Crystals that contain indium: calculated transverse speed of sound and mean nearest-neighbour distance

We compute the transverse speed of sound and mean nearest-neighbour distance of 12 crystals that contain indium with PBEsol, using VASP, and collect the results in the table below.

| crystal | structure | transverse speed of sound (km/s) | mean nearest-neighbour distance (Å) |
|---|---|---|---|
| Sc2AlIn5 | I4/mmm | 2.22 | 3.1047 |
| InAg5 | P-62m | 1.58 | 2.8938 |
| InAu2 | I4/mcm | 1.53 | 2.7799 |
| InAgHg2Te4 | I-42m | 1.43 | 2.7715 |
| InAgSe2 | P-4m2 | 1.57 | 2.6027 |
| Ga3InSb2As2 | P3m1 | 2.36 | 2.5584 |
| InP | wurtzite | 2.59 | 2.5427 |
| GaIn2P3 | Imm2 | 2.85 | 2.4200 |
| InCuSeS | Pmm2 | 2.12 | 2.3686 |
| Sc3In2N5 | I4/mmm | 4.56 | 2.2378 |
| Sc2Al2InN5 | R-3m | 5.30 | 2.1479 |
| InAlN2 | I-42d | 3.86 | 1.9647 |

The highest transverse speed of sound belongs to Sc2Al2InN5 (5.30 km/s) and the lowest transverse speed of sound to InAgHg2Te4 (1.43 km/s). The transverse speed of sound and the mean nearest-neighbour distance run in opposite directions: where the transverse speed of sound is higher, the mean nearest-neighbour distance is usually smaller. The trend does not hold for Sc2AlIn5 and InAgHg2Te4. Although the transverse speed of sound of Sc2AlIn5 is higher (2.22 km/s against 1.43 km/s), its mean nearest-neighbour distance is larger (3.1047 Å against 2.7715 Å). We split the table into the 3 crystals that contain nitrogen and the others. Their mean transverse speed of sound is 4.57 km/s and 2.03 km/s, respectively.